Reading a table of crystals of two elements: electronic permittivity, maximum zone-centre phonon frequency without LO shift, static permittivity and formation energy

We begin with a table of 15 crystals of two elements, giving the electronic permittivity, maximum zone-centre phonon frequency without LO shift, static permittivity and formation energy of each as calculated with PBE in the program VASP.

| crystal | structure | electronic relative permittivity | max. phonon at Γ, no LO shift (cm⁻¹) | static relative permittivity | formation energy (eV/atom) |
|---|---|---|---|---|---|
| BeF2 | P6_222 | 1.7 | 847.32 | 3 | −3.26 |
| ZrO2 | fluorite | 5.8 | 548.44 | 48 | −3.39 |
| SnO2 | P3_221 | 3.7 | 752.95 | 8 | −1.33 |
| AlF3 | ReO3 type | 1.9 | 626.78 | 5 | −3.54 |
| TiO2 | Pnma | 4.4 | 981.63 | 15 | −3.06 |
| LiCl | NiAs type | 3.0 | 438.74 | 13 | −1.74 |
| GeO2 | P3_121 | 3.1 | 882.42 | 6 | −1.61 |
| ZrO2 | Pnma | 3.2 | 924.12 | 8 | −3.34 |
| ZrO2 | P4_2/mnm | 5.1 | 749.02 | 41 | −3.42 |
| Y2O3 | P6/mmm | 3.5 | 629.31 | 12 | −3.40 |
| ZnS | P6_3mc | 5.9 | 324.78 | 9 | −0.80 |
| Al2O3 | R-3c | 3.3 | 719.53 | 11 | −3.02 |
| MgH2 | rutile | 3.9 | 1475.77 | 10 | −0.18 |
| SiO2 | C2/c | 2.2 | 1219.72 | 4 | −2.81 |
| MgC2 | I4/mmm | 4.4 | 1890.97 | 31 | 0.36 |

At one end of the range of static permittivities stands ZrO2 (fluorite), with 48. At the other end is BeF2, with 3. Crystals with a higher electronic permittivity tend, on the whole, to have a higher static permittivity as well.

Compare SnO2 with LiCl. The electronic permittivity of SnO2 is higher (3.7 against 3.0), while its static permittivity is lower (8 against 13). A further case runs against the trend. For ZnS the electronic permittivity is 5.9 and for TiO2 it is 4.4, so ZnS has the higher electronic permittivity. Even so, the static permittivity of ZnS, 9, is lower than the 15 of TiO2. Of the crystals listed, 3 contain zirconium. Their mean static permittivity is 32, against 11 for the others.